# Calculated mean nearest-neighbour distance and density of crystals that contain silicon

The table below lists the mean nearest-neighbour distance and density of 7 crystals that contain silicon, calculated with PBEsol in VASP 6.6.1.

| crystal | structure | mean nearest-neighbour distance (Å) | density (g/cm³) |
|---|---|---|---|
| Si5C | C2/m | 2.078 | 2.6 |
| SiC2N4 | Imma | 1.522 | 3.7 |
| Ba3VGa3Si2O14 | P321 | 1.852 | 5.0 |
| NbSiC2 | P-3m1 | 2.011 | 5.2 |
| TiNb2Si6 | C222 | 2.558 | 5.2 |
| SiSnPb2As4 | I-4 | 2.542 | 6.8 |
| HfWSi4 | Cmmm | 2.663 | 9.1 |

As a rule, the crystals whose mean nearest-neighbour distance is larger are also those whose density is higher. The tendency is not without exceptions. Not every pair follows the trend, however. Si5C has a larger mean nearest-neighbour distance than Ba3VGa3Si2O14, with 2.078 Å compared with 1.852 Å, but its density of 2.6 g/cm³ is lower than the 5.0 g/cm³ of Ba3VGa3Si2O14. At the two ends of the range in mean nearest-neighbour distance are SiC2N4, with 1.522 Å, and HfWSi4, with 2.663 Å.